Calculated effective hole mass and band gap of crystals that contain indium

The following table gives calculated values of effective hole mass and band gap for 13 crystals that contain indium. All values were obtained with r2SCAN+rVV10 in VASP 6.6.1.

```
crystal	structure	hole mass (mₑ)	band gap (eV)
In2AsP	P-4m2	0.1	0.560
Ga2In2AsP3	Pm	0.2	0.669
In8TeSe6S	P3m1	0.3	0.678
LiInTe2	P3m1	0.4	0.705
InGeBi3Se7	P3m1	0.5	0.789
GaInAsP	P-4m2	0.1	0.896
InB2N3	Cmcm	0.6	1.066
Ga2InBN4	P3m1	0.7	1.385
Y3Sc2In3N8	Cm	0.6	1.561
InCl	I4/mmm	0.8	1.845
GaInS2	Cm	0.4	1.871
LiInO2	I4_1/amd	0.9	2.555
InHO2	Pmn2_1	1.1	2.573
```

A larger band gap is, for the most part, accompanied by a larger effective hole mass. One departure concerns GaInS2 and InB2N3. With a band gap of 1.871 eV, GaInS2 exceeds InB2N3 (1.066 eV), while its effective hole mass, at 0.4 mₑ, is smaller than that of InB2N3, at 0.6 mₑ.